Crystals of space group Pm-3m that contain nitrogen: calculated lattice parameter a and Poisson's ratio

I ran PBEsol calculations in Quantum ESPRESSO for 14 crystals of space group Pm-3m that contain nitrogen, and the table below gives the lattice parameter a and Poisson's ratio that came out of them.

| crystal | a (Å) | Poisson's ratio |
|---|---|---|
| Ti3InN | 4.1485 | 0.404 |
| InNi3N | 3.8183 | 0.344 |
| Cr3AlN | 3.7820 | 0.298 |
| Zr3InN4 | 4.5934 | 0.283 |
| Zr4PN3 | 4.7531 | 0.247 |
| ZrTi3N4 | 4.3138 | 0.233 |
| HfTi3N4 | 4.2974 | 0.233 |
| Ti4CN3 | 4.2245 | 0.218 |
| Mg3GaN | 4.2584 | 0.215 |
| MgHf3N4 | 4.4624 | 0.206 |
| Sc3TlN | 4.4151 | 0.197 |
| Sc3AlN4 | 4.3889 | 0.191 |
| Sr3SbN | 5.1301 | 0.179 |
| Sr3BiN | 5.1700 | 0.173 |

No crystal in the table has a Poisson's ratio above that of Ti3InN, which is 0.404, or below that of Sr3BiN, which is 0.173. The lattice parameter a tends to move opposite to the Poisson's ratio, in the sense that crystals whose Poisson's ratio is higher mostly have a smaller lattice parameter a. An example that does not follow the pattern is Zr3InN4, whose Poisson's ratio of 0.283 exceeds the 0.215 of Mg3GaN, while the lattice parameter a of Zr3InN4 (4.5934 Å) is larger than that of Mg3GaN (4.2584 Å). If you separate out the 3 crystals that contain indium, their mean Poisson's ratio is 0.344, against 0.217 for the remaining ones.